Calculated volume per atom, bulk modulus and shear modulus for crystals of space group P31m

10 crystals of space group P31m were calculated with MACE-MPA-0 in MACE. The table gives their volume per atom, bulk modulus and shear modulus. The column of mean atomic mass was taken from the formulas, not computed.

\begin{tabular}{lrrrr}
\hline
crystal & volume per atom (Å³) & bulk modulus (GPa) & shear modulus (GPa) & mean atomic mass (u) \\
\hline
Al5GaN6 & 10.847 & 178.0 & 108.3 & 24 \\
Hf3WMo2C3N3 & 11.313 & 240.3 & 92.1 & 82 \\
AlGa2B3P3N3 & 12.069 & 110.9 & 64.3 & 28 \\
AlIn5N6 & 15.054 & 123.3 & 58.7 & 57 \\
ScGa3In2N6 & 13.557 & 112.7 & 54.0 & 47 \\
Si9GeSn2 & 22.954 & 76.3 & 38.3 & 47 \\
Al2Ga3InAs3N3 & 17.123 & 78.8 & 35.5 & 54 \\
Si8GeSn3 & 24.235 & 69.5 & 32.4 & 54 \\
Al6Sb3As2P & 25.864 & 65.1 & 30.4 & 59 \\
Mg6TeSe5 & 28.199 & 45.0 & 16.9 & 56 \\
\hline
\end{tabular}

As a rule, the entries with larger volumes per atom show lower bulk moduli. The trend breaks for AlIn5N6 and AlGa2B3P3N3. Although the volume per atom of AlIn5N6 is larger, at 15.054 Å³ against 12.069 Å³, its bulk modulus of 123.3 GPa is higher than the 110.9 GPa of AlGa2B3P3N3. Hf3WMo2C3N3 has the highest bulk modulus in the table, 240.3 GPa, and Mg6TeSe5 the lowest, 45.0 GPa.